### Elastic constant C11 and Young's modulus of crystals that contain copper

For 8 crystals that contain copper, elastic constant C11 and Young's modulus were calculated with PBE, using the unnamed code. The results are tabulated below.

| crystal | structure | C11 (GPa) | Young's modulus (GPa) |
|---|---|---|---|
| Na3CuCl4 | P-43m | 25.05 | 12.0 |
| NaCuCl2 | P3m1 | 36.08 | 9.2 |
| LiCuCl2 | P3m1 | 49.72 | 27.2 |
| ZnCuS2 | P3m1 | 114.61 | 69.5 |
| Cu2O | Pn-3m | 124.51 | 24.5 |
| Ni2CuSb | Heusler | 151.82 | 74.0 |
| Cu3Pd | Cu3Au type | 184.89 | 131.0 |
| TiAlCu2 | P4/mmm | 196.50 | 131.8 |

A higher Young's modulus generally goes with a higher elastic constant C11, though not in every case. The tendency does not hold for Na3CuCl4 and NaCuCl2. Despite a higher Young's modulus (12.0 GPa against 9.2 GPa), Na3CuCl4 has a lower elastic constant C11, 25.05 GPa against 36.08 GPa.